For 8 lanthanum-doped crystals, the distance to the site's neighbours and change in volume per atom were calculated with PBEsol using Quantum ESPRESSO, and the results are given in the following table.

<table>
<tr><th>crystal</th><th>crystal structure</th><th>defect</th><th>mean distance to neighbours (Å)</th><th>change in volume (%)</th></tr>
<tr><td>HfO2</td><td>P4_2/nmc</td><td>La-doped, cell of 24 atoms</td><td>2.415</td><td>7.33</td></tr>
<tr><td>ZrO2</td><td>P4_2/nmc</td><td>La-doped, cell of 24 atoms</td><td>2.383</td><td>4.85</td></tr>
<tr><td>ZrHfO4</td><td>Cmmm</td><td>La-doped, cell of 24 atoms</td><td>2.326</td><td>4.36</td></tr>
<tr><td>MgCd3O4</td><td>Amm2</td><td>La-doped, cell of 32 atoms</td><td>2.284</td><td>3.39</td></tr>
<tr><td>ZrHf2TiO8</td><td>I-4</td><td>La-doped, cell of 48 atoms</td><td>2.340</td><td>2.46</td></tr>
<tr><td>BaSnO3</td><td>cubic perovskite</td><td>La-doped, cell of 40 atoms</td><td>2.813</td><td>0.92</td></tr>
<tr><td>CdO</td><td>wurtzite</td><td>La-doped, cell of 36 atoms</td><td>2.297</td><td>0.81</td></tr>
<tr><td>Sr2TiNbO6</td><td>I4/m</td><td>La-doped, cell of 30 atoms</td><td>2.774</td><td>0.21</td></tr>
</table>

No crystal in the table exceeded La-doped BaSnO3 in distance to the site's neighbours (2.813 Å), and none fell below La-doped MgCd3O4 (2.284 Å). Across these crystals, the distance to the site's neighbours varied without any evident pattern with respect to the change in volume per atom.